Below are the density of states near the Fermi level and work function of 9 films with (110) faces, as calculated using RPBE in VASP. Before these calculations, all structures had been relaxed using PBEsol.

| crystal | crystal structure | film | DOS within 0.2 eV of the Fermi level (states/eV per atom) | work function (eV) |
|---|---|---|---|---|
| ScN(110) | rock salt | 11.1 Å | 0.062 | 2.9 |
| Mg2CdAu(110) | Heusler | 9.4 Å | 0.324 | 3.9 |
| SrZn2Ag(110) | P4/mmm | 4.9 Å | 0.572 | 2.9 |
| Al2CoNi(110) | P4/mmm | 8.0 Å | 0.631 | 4.7 |
| CoCu3(110) | P4/mmm | 7.0 Å | 0.655 | 4.3 |
| FeNi(110) | P4/mmm | 5.2 Å | 1.010 | 4.5 |
| ScAl(110) | CsCl type | 7.1 Å | 1.025 | 3.8 |
| Fe(110) | bcc | 5.9 Å | 1.036 | 4.7 |
| CoNiPd2(110) | Pmm2 | 4.3 Å | 1.191 | 4.8 |

For density of states near the Fermi level, the extremes are CoNiPd2(110) at 1.191 states/eV per atom and ScN(110) at 0.062 states/eV per atom, the former being the highest and the latter the lowest in the table. Crystals whose work function is larger mostly show a higher density of states near the Fermi level as well. This does not hold for every pair. Al2CoNi(110) has the larger work function (4.7 eV against 3.8 eV for ScAl(110)), yet its density of states near the Fermi level is lower: 0.631 states/eV per atom against 1.025 states/eV per atom. Averaged over the 3 crystals that contain nickel, the density of states near the Fermi level is 0.944 states/eV per atom. For the others the mean is 0.612 states/eV per atom.